For 11 crystals of space group Pm-3m, the shear modulus and transverse speed of sound were calculated with PBE, using CP2K. The results are given in the table below.

```
crystal   shear modulus (GPa)  transverse speed of sound (km/s)
Pb4SeS3                    30                             2.005
Sn3PbTe4                   27                             2.023
Na4Br3Cl                   12                             2.098
Sr4TeSe3                   26                             2.421
Ca3GeP                     21                             3.031
Sc3CdC                     52                             3.391
Ca3GeN                     35                             3.432
Sc3SnB                     68                             3.967
Ca3PN                      54                             4.545
Sc3AlC                     84                             5.159
Ti4C3N                    194                             6.236
```

Among these crystals, the transverse speed of sound of Ti4C3N is the highest, at 6.236 km/s. That of Pb4SeS3 is the lowest, at 2.005 km/s. Crystals with a higher transverse speed of sound tend to have a higher shear modulus as well. The tendency does not hold for every pair. For Ca3GeP, the transverse speed of sound is higher than for Pb4SeS3 (3.031 km/s and 2.005 km/s), but the shear modulus is lower (21 GPa and 30 GPa). The 3 crystals that contain carbon have a mean transverse speed of sound of 4.929 km/s, while the others have a mean of 2.940 km/s.